### Data set of density, lattice parameter a and band gap for crystals of space group P4/mmm that contain fluorine

The density, lattice parameter a and band gap given here for 13 crystals of space group P4/mmm that contain fluorine were obtained by calculation, using PBEsol as implemented in ABINIT 10.8.3. Please keep in mind that the mean atomic mass follows from the formula alone and did not come out of the calculations.

| crystal | mean atomic mass (u) | density (g/cm³) | a (Å) | band gap (eV) |
|---|---|---|---|---|
| CsRbClF | 68 | 3.38 | 4.6426 | 4.451 |
| CsKClF | 57 | 2.92 | 4.6551 | 4.332 |
| Cs2BrF | 91 | 3.89 | 4.7922 | 4.315 |
| YH2F | 27 | 2.36 | 4.2388 | 2.314 |
| CsPbIF2 | 101 | 5.27 | 4.9784 | 1.952 |
| InHF2 | 38 | 3.92 | 4.2115 | 0.856 |
| CsAgClF | 74 | 4.20 | 4.7557 | 0.783 |
| Ag2BrF | 79 | 6.89 | 3.8377 | 0.000 |
| InH2F | 34 | 3.70 | 3.7658 | 0.000 |
| KWN2F | 54 | 6.92 | 3.9316 | 0.000 |
| NbSF2 | 41 | 3.52 | 4.0528 | 0.000 |
| RbWN2F | 63 | 7.82 | 3.9523 | 0.000 |
| CsWN2F | 73 | 8.46 | 3.9860 | 0.000 |

In most cases, a crystal whose band gap is larger also has a lattice parameter a that is larger, although there are exceptions. CsRbClF and CsPbIF2 go against this tendency. The band gap of CsRbClF (4.451 eV) is larger than that of CsPbIF2 (1.952 eV), yet its lattice parameter a (4.6426 Å) is smaller than the lattice parameter a of CsPbIF2 (4.9784 Å). A further exception is YH2F compared with CsAgClF: YH2F has the larger band gap (2.314 eV against 0.783 eV), yet its lattice parameter a of 4.2388 Å is smaller than the 4.7557 Å found for CsAgClF. Among the crystals, 6 contain caesium. Their mean lattice parameter a is 4.6350 Å, compared with 3.9986 Å for the others. The series KWN2F 3.9316 Å, RbWN2F 3.9523 Å, CsWN2F 3.9860 Å replaces one element by the next heavier member of its group each time. The lattice parameter a increases at each step. The largest lattice parameter a in the table belongs to CsPbIF2, at 4.9784 Å. The smallest belongs to InH2F, at 3.7658 Å.

Band gaps calculated with PBEsol are usually smaller than measured ones. The calculations say nothing about whether all of these crystals can be made, and a few of them exist only on paper.